Results for crystals that contain indium: volume per atom and density

The table below lists the volume per atom and density of 14 crystals that contain indium, which I calculated with MACE-MPA-0 in MACE 0.3.16. Unlike the other columns, the mean atomic mass came from the formula alone. Some of these crystals exist only on paper, and calculations like these did not tell whether all of them can be made.

```
crystal            volume per atom (Å³)  mean atomic mass (u)  density (g/cm³)
In4BiSb3 (Pmm2)                  36.877                 129.2            5.817
AlIn2BSb4 (Pmm2)                 29.703                  94.3            5.272
LiInTe2 (R-3m)                   27.602                  94.2            5.670
InBSb2 (Cm)                      22.590                  92.3            6.784
In3ICl2 (P-6m2)                  37.458                  90.4            4.006
In3As2N (Imm2)                   24.109                  84.7            5.835
Y6ZnInC2 (P4/mmm)                23.391                  73.8            5.237
AlGa3InAs5 (Imm2)                24.773                  72.6            4.864
Ba2TaInO6 (Fm-3m)                14.784                  66.6            7.485
AlGaIn6P8 (Amm2)                 20.274                  64.6            5.290
Ga2InN3 (Cm)                     13.013                  49.4            6.301
Al2In3N5 (Imm2)                  13.541                  46.8            5.744
InPS4 (I-4)                      25.484                  45.7            2.976
Sc4AlIn2N7 (Imm2)                11.494                  38.2            5.516
```

Crystals with a larger volume per atom mostly had a higher mean atomic mass as well. This did not hold for InPS4 compared with InBSb2. With a larger volume per atom of 25.484 Å³ against 22.590 Å³, InPS4 still had a lower mean atomic mass, 45.7 u against 92.3 u. The volume per atom ranged from 11.494 Å³ for Sc4AlIn2N7 up to 37.458 Å³ for In3ICl2. A close pair in volume per atom was In4BiSb3 and In3ICl2, at 36.877 Å³ and 37.458 Å³. Their mean atomic mass was not close at all: 129.2 u and 90.4 u.